**Table of bulk modulus and shear modulus for crystals of two elements**

The table lists the bulk modulus and shear modulus of 9 crystals of two elements, calculated with PBEsol in Quantum ESPRESSO.

```
crystal	structure	bulk modulus (GPa)	shear modulus (GPa)
YIn3	Cu3Au type	63	30
V3Au	Pm-3n	212	76
CaSe	P6_3/mmc	40	11
SrLa3	Cu3Au type	23	14
CuRh	P4/mmm	224	66
RuO2	rutile	286	97
HgSe	zinc blende	52	14
InTe	Immm	50	26
K3Bi	P6_3/mmc	12	6
```

The bulk modulus is highest for RuO2, at 286 GPa, and lowest for K3Bi, at 12 GPa. In most cases, the higher the shear modulus, the higher the bulk modulus. V3Au runs against this trend: its shear modulus is higher than that of CuRh (76 GPa against 66 GPa), yet its bulk modulus is lower (212 GPa against 224 GPa).